The entries in the table are the density and mean nearest-neighbour distance of 8 crystals that contain tantalum, computed with r2SCAN in the unnamed plane-wave code.

```
crystal	structure	density (g/cm³)	mean nearest-neighbour distance (Å)
Sr4TaAlO8	C2/m	5.96	2.1063
MgZrTa2O8	P2	7.21	1.9531
Y2TaN3O	Immm	7.30	2.0625
TaNb2N3	P2/m	10.56	2.1730
Ta3P2C	R32	11.82	2.4260
TaPd3Rh5	Imm2	12.99	2.6971
TaRuN	P4/nmm	13.72	2.1335
Ta2Pd5Ir5	P2/c	17.20	2.6992
```

If the crystals are compared in pairs, the one with the larger mean nearest-neighbour distance mostly has the higher density too. An exception is found in Ta3P2C and TaRuN, where the crystal with the larger mean nearest-neighbour distance, Ta3P2C (2.4260 Å against 2.1335 Å), has the lower density, 11.82 g/cm³ against 13.72 g/cm³. In mean nearest-neighbour distance, Sr4TaAlO8 and TaRuN hardly differ (2.1063 Å against 2.1335 Å). In density, however, they are well apart, at 5.96 g/cm³ and 13.72 g/cm³. Among the entries, 3 crystals contain oxygen. Their density averages 6.82 g/cm³, while the others average 13.26 g/cm³. The density ranges from 5.96 g/cm³ for Sr4TaAlO8 to 17.20 g/cm³ for Ta2Pd5Ir5.